A table of mean nearest-neighbour distance and surface energy for films that contain selenium

The table below lists the mean nearest-neighbour distance and surface energy of 10 films that contain selenium. All values were calculated with PET-OMAD-S in UPET.

\begin{tabular}{lrrrr}
\hline
crystal & crystal structure & film & mean nearest-neighbour distance (Å) & surface energy (J/m²) \\
\hline
AlCuSe2(110) & I-42d & 10.0 Å & 2.3556 & 0.41 \\
Be4CdSe2S3(11-20) & R3m & 3.6 Å & 2.0763 & 0.36 \\
PtTeSe(10-10) & P-3m1 & 13.6 Å & 2.5771 & 0.72 \\
PdSe2(001) & Pa-3 & 12.4 Å & 2.4566 & 0.31 \\
FeTeSe(100) & Pmn2\_1 & 5.6 Å & 2.2811 & 1.11 \\
Bi2SeO2(100) & I4/mmm & 7.7 Å & 2.3047 & 0.58 \\
CsBSe3(001) & P2\_1/c & 5.9 Å & 2.2951 & 0.23 \\
Ta4InTe4Se4(001) & F-43m & 16.5 Å & 2.6018 & 0.32 \\
CdHgSeS(11-20) & R3m & 8.6 Å & 2.5135 & 0.26 \\
GaCuSe2(110) & I-42d & 7.9 Å & 2.3496 & 0.39 \\
\hline
\end{tabular}

In this table, the mean nearest-neighbour distance and the surface energy do not seem to be related in any clear way.